# Crystals of space group P6_3/mmc compared by elastic constant C33, Debye temperature and minimum optical phonon frequency

We calculate the elastic constant C33, Debye temperature and minimum optical phonon frequency of 15 crystals of space group P6_3/mmc. We use MACE-MPA-0 and run the calculations in MACE 0.3.16. The table below shows the results.

```
crystal    C33 (GPa)  elastic Debye temperature (K)  min. optical phonon at Γ (cm⁻¹)
InPb2N            47                         123.35                             10.1
LaZnPt2          182                         220.67                             27.0
LaZnPd2          105                         226.39                             48.9
Cr2AlGe          214                         302.03                             41.1
InCuO2           278                         316.96                             33.0
AlInCd2O5        246                         331.82                             21.4
HfMnSi           162                         363.61                            −95.8
Nb2RuC           319                         387.56                             43.2
Nb2SbC           320                         406.78                             69.0
Cr2AlSi          270                         423.54                             47.9
NbNi3            356                         469.89                            112.2
YTaN2            458                         557.74                             92.9
TaMoN2           762                         569.89                             81.1
AlInO3           300                         585.73                             91.4
CrMoN2           811                         782.42                            126.5
```

The table shows a trend. The elastic constant C33 is usually higher in crystals whose Debye temperature is higher. NbNi3 has a Debye temperature of 469.89 K and an elastic constant C33 of 356 GPa. AlInO3 has a higher Debye temperature, 585.73 K. Its elastic constant C33, 300 GPa, is nonetheless lower. This pair goes against the trend. We see the same break with HfMnSi and Cr2AlGe. For HfMnSi, the Debye temperature is 363.61 K and the elastic constant C33 is 162 GPa. For Cr2AlGe, the Debye temperature is 302.03 K and the elastic constant C33 is 214 GPa. So HfMnSi has the higher Debye temperature, yet its elastic constant C33 is lower. A negative entry here does not describe a real negative frequency. It represents an imaginary frequency. When one appears, the structure is not stable in this form.